# Comparing crystals of space group C2/c by band gap, mean nearest-neighbour distance and density

This step of the workflow collects the band gap, mean nearest-neighbour distance and density of 12 crystals of space group C2/c, each calculated with PBEsol using VASP.

| crystal | band gap (eV) | mean nearest-neighbour distance (Å) | density (g/cm³) |
|---|---|---|---|
| Cu6Sn5 | 0.000 | 2.580 | 8.461 |
| MgC2 | 2.828 | 1.598 | 2.247 |
| LiAlSi2O6 | 5.448 | 1.688 | 3.149 |
| NiSi | 0.000 | 2.338 | 6.448 |
| SrCa2Te3 | 1.413 | 3.163 | 4.632 |
| Hf4CN3 | 0.000 | 2.247 | 13.798 |
| MgP2O6 | 5.691 | 1.575 | 2.967 |
| NaTiAgO3 | 0.941 | 2.031 | 4.761 |
| Cd2HgF6 | 1.880 | 2.340 | 7.387 |
| HfPt2SnS8 | 0.784 | 2.414 | 6.222 |
| YWN3 | 2.348 | 1.922 | 7.048 |
| VNiPt | 0.000 | 2.581 | 13.331 |

The largest mean nearest-neighbour distance in the table belongs to SrCa2Te3 (3.163 Å), and the smallest to MgP2O6 (1.575 Å). In this table, a larger mean nearest-neighbour distance mostly goes along with a smaller band gap. This does not hold for SrCa2Te3 and NiSi. Although SrCa2Te3 has the larger mean nearest-neighbour distance of the two (3.163 Å against 2.338 Å), its band gap is larger, at 1.413 eV against 0.000 eV. A similar mean nearest-neighbour distance does not mean a similar band gap here. The mean nearest-neighbour distance is 1.598 Å for MgC2 and 1.575 Å for MgP2O6, while the band gap is 2.828 eV and 5.691 eV.